**Elastic constant C13 and transverse speed of sound in a set of crystals of space group P3m1**

For this part of the report we calculated the elastic constant C13 and transverse speed of sound of 9 crystals of space group P3m1 using MACE-MPA-0 in MACE, and the results are collected in the table.

| crystal | C13 (GPa) | transverse speed of sound (km/s) |
|---|---|---|
| VSi3C4 | 103.87 | 5.447 |
| ScAlN2 | 123.61 | 4.176 |
| NbCrWN3 | 188.80 | 3.711 |
| Co2NiRu | 102.55 | 3.258 |
| Co3Ni2Pd | 105.84 | 3.233 |
| MnFe2Ni | 48.08 | 2.937 |
| Zn3CuO4 | 95.65 | 2.381 |
| PdPtBiSb | 75.37 | 1.504 |
| MgHg3S2O2 | 55.74 | 1.382 |

When we compare the elastic constant C13 with the transverse speed of sound, we see that a higher elastic constant C13 usually comes with a higher transverse speed of sound. One case that goes against this is NbCrWN3 compared with VSi3C4. With an elastic constant C13 of 188.80 GPa against 103.87 GPa, NbCrWN3 has the higher elastic constant C13, but its transverse speed of sound of 3.711 km/s is lower than the 5.447 km/s of VSi3C4. Looking at the transverse speed of sound, the two ends are VSi3C4 (5.447 km/s) and MgHg3S2O2 (1.382 km/s). VSi3C4 and Co3Ni2Pd have nearly the same elastic constant C13 (103.87 GPa and 105.84 GPa), but their transverse speeds of sound are clearly different (5.447 km/s and 3.233 km/s).